Calculations with r2SCAN in VASP gave the gap between filled and empty levels and outward shift of the neighbours of 14 oxygen vacancies. The table below shows the results.

| crystal | crystal structure | defect | gap between filled and empty levels (eV) | mean outward shift of neighbours (Å) |
|---|---|---|---|---|
| Ti3GeO8 | Cm | O vacancy (site 6 of 8), cell of 35 atoms | 0.0 | 0.22 |
| RbNbO3 | Amm2 | O vacancy (next to 1 Nb), cell of 29 atoms | 0.0 | 0.48 |
| HfTi3O8 | Cm | O vacancy (site 3 of 8), cell of 35 atoms | 0.0 | 0.08 |
| Mg4HfTiO8 | P222_1 | O vacancy (site 1 of 4), cell of 27 atoms | 1.0 | -0.01 |
| Cr2CoO4 | spinel | O vacancy, cell of 27 atoms | 1.1 | -0.06 |
| Mg5ZnO6 | P-6m2 | O vacancy (site 2 of 4), cell of 35 atoms | 1.2 | 0.02 |
| LaTa2AlO8 | C2 | O vacancy (site 2 of 4), cell of 35 atoms | 1.3 | 0.03 |
| SiGeSn2O8 | I-4 | O vacancy (next to 1 Ge), cell of 23 atoms | 1.8 | -0.27 |
| MgZn2O3 | R3 | O vacancy (site 3 of 4), cell of 23 atoms | 2.0 | -0.20 |
| ScAl3O6 | Cm | O vacancy (next to 2 Al and 1 Sc), cell of 29 atoms | 2.0 | -0.02 |
| HfTiSi2O8 | P3 | O vacancy (site 4 of 4), cell of 35 atoms | 3.0 | -0.28 |
| Si3GeO8 | Cmmm | O vacancy (site 3 of 3), cell of 23 atoms | 3.4 | -0.03 |
| Al2O3 | R3m | O vacancy (site 2 of 3), cell of 34 atoms | 3.7 | -0.10 |
| Al2SiO5 | Pnma | O vacancy (next to 3 Al), cell of 31 atoms | 3.8 | -0.08 |

The mean gap between filled and empty levels is 3.0 eV for the 4 crystals that contain silicon. It is 1.2 eV for the rest. The outward shift of the neighbours and the gap between filled and empty levels tend to move in opposite directions. A larger outward shift of the neighbours usually goes with a smaller gap between filled and empty levels. The O vacancy in Si3GeO8 goes against this tendency when set beside the O vacancy in SiGeSn2O8. Its outward shift of the neighbours is larger (-0.03 Å against -0.27 Å). Its gap between filled and empty levels is larger (3.4 eV against 1.8 eV).